Using PBE in GPAW, we obtained the band gaps of 13 crystals of space group C2. The table shows them. All geometries had been optimized with PBEsol before this work. Mean atomic masses are taken from the formula alone.

<table>
<tr><th>crystal</th><th>mean atomic mass (u)</th><th>band gap (eV)</th></tr>
<tr><td>LaScSi2O7</td><td>32</td><td>4.761</td></tr>
<tr><td>Zr2SiGeO8</td><td>34</td><td>4.717</td></tr>
<tr><td>Hf2SiGeO8</td><td>49</td><td>4.602</td></tr>
<tr><td>Sc2TaNbGe4O16</td><td>38</td><td>3.005</td></tr>
<tr><td>AlGa2In3P6</td><td>58</td><td>1.300</td></tr>
<tr><td>ZrHfTeSeS2</td><td>90</td><td>1.218</td></tr>
<tr><td>KCrSb2S7</td><td>51</td><td>0.524</td></tr>
<tr><td>Ga3In5Se8</td><td>88</td><td>0.420</td></tr>
<tr><td>ZrHf2TiNb2N6</td><td>64</td><td>0.000</td></tr>
<tr><td>ZnCrSi</td><td>48</td><td>0.000</td></tr>
<tr><td>In6BiSbAs2P2</td><td>103</td><td>0.000</td></tr>
<tr><td>HfTiSi3Ge</td><td>64</td><td>0.000</td></tr>
<tr><td>Te11Se</td><td>124</td><td>0.000</td></tr>
</table>

The mean band gap is 4.271 eV among the 4 crystals that contain oxygen and 0.385 eV among the remaining ones. In most cases, a larger band gap goes with a lower mean atomic mass. An exception is ZrHfTeSeS2. Its band gap of 1.218 eV is larger than the 0.000 eV of ZnCrSi. Its mean atomic mass of 90 u is higher than the 48 u of ZnCrSi. Some of these crystals exist only on paper. The calculations do not show whether all of them can be made.